# Computed maximum zone-centre phonon frequency without LO shift, lattice parameter a and minimum optical phonon frequency of crystals of space group F-43m that contain bismuth

The table lists 10 crystals of space group F-43m that contain bismuth together with their maximum zone-centre phonon frequency without LO shift, lattice parameter a and minimum optical phonon frequency. All values were calculated with PET-OMat-S in UPET.

| crystal | max. phonon at Γ, no LO shift (cm⁻¹) | a (Å) | min. optical phonon at Γ (cm⁻¹) |
|---|---|---|---|
| TaGePbBiO6 | 798.9 | 8.5325 | -236.5 |
| SrCaHfBiO6 | 786.0 | 8.4919 | -216.8 |
| InCu4Bi | 226.2 | 7.3452 | 67.3 |
| Li2HgBi | 217.3 | 7.1810 | 64.5 |
| NiCuAgBi | 132.7 | 6.5078 | 80.5 |
| Cu2AgBi | 111.7 | 6.6225 | 49.9 |
| InAuPdBi | 98.1 | 7.0615 | -28.7 |
| Ag2AuBi | 85.2 | 6.9760 | 42.2 |
| In2AuBi | 83.6 | 7.4879 | 31.5 |
| AuHg2Bi | 63.9 | 7.3241 | 32.8 |

Of all the crystals here, NiCuAgBi has the highest minimum optical phonon frequency, with 80.5 cm⁻¹. The lowest minimum optical phonon frequency is found for TaGePbBiO6, with -236.5 cm⁻¹. On the whole, a larger lattice parameter a goes with a lower minimum optical phonon frequency in this table. A few crystals may not follow this. Not every pair fits. Compare InCu4Bi (lattice parameter a 7.3452 Å, minimum optical phonon frequency 67.3 cm⁻¹) with InAuPdBi (lattice parameter a 7.0615 Å, minimum optical phonon frequency -28.7 cm⁻¹). The lattice parameter a is larger for InCu4Bi, and yet the minimum optical phonon frequency is higher. A further exception comes from Li2HgBi and Ag2AuBi. Here Li2HgBi has a larger lattice parameter a of 7.1810 Å, while Ag2AuBi has 6.9760 Å. Even so, the minimum optical phonon frequency of Li2HgBi is higher: 64.5 cm⁻¹ against 42.2 cm⁻¹. The 3 crystals that contain copper have a mean minimum optical phonon frequency of 65.9 cm⁻¹. For the rest, the mean is -44.4 cm⁻¹. Read the negative entries with care. Each one marks an imaginary frequency, so the structure, as given, is not stable.